The maximum atomic spin moment, degree of spin polarisation near the Fermi level and density of states near the Fermi level of crystals that contain sulfur

The values in the table are the maximum atomic spin moment, degree of spin polarisation near the Fermi level and density of states near the Fermi level of 11 crystals that contain sulfur, each calculated with LDA in FLEUR. Before these calculations, the crystal structures had been relaxed with rev-vdW-DF2.

| crystal | max. spin moment of an atom (μB) | degree of spin polarisation (%) | DOS within 0.2 eV of the Fermi level (states/eV per atom) |
|---|---|---|---|
| Co2SeS (P4mm) | 0.07 | 6.6 | 1.17 |
| NbCrSe2S2 (P2/m) | 2.08 | 13.6 | 0.51 |
| ZrVSe2S2 (P-3m1) | 0.81 | 21.3 | 0.41 |
| VSnSe2S2 (P-3m1) | 0.90 | 38.1 | 0.34 |
| VWSe2S2 (P3m1) | 0.37 | 14.2 | 0.50 |
| MnNiS2 (R3m) | 1.86 | 4.9 | 0.78 |
| Ti2VSe4S2 (P3m1) | 0.69 | 6.5 | 0.44 |
| TaFeTe2S2 (P-6m2) | 1.36 | 10.2 | 1.12 |
| FeSbTe2S2 (P-6m2) | 1.25 | 10.3 | 0.68 |
| MnSnS3 (R3m) | 2.71 | 68.5 | 0.47 |
| PdReSe2S2 (P3m1) | 0.57 | 49.2 | 0.68 |

The largest maximum atomic spin moment belonged to MnSnS3 (2.71 μB), the smallest to Co2SeS (0.07 μB). The maximum atomic spin moments did not follow the degrees of spin polarisation near the Fermi level in any evident way.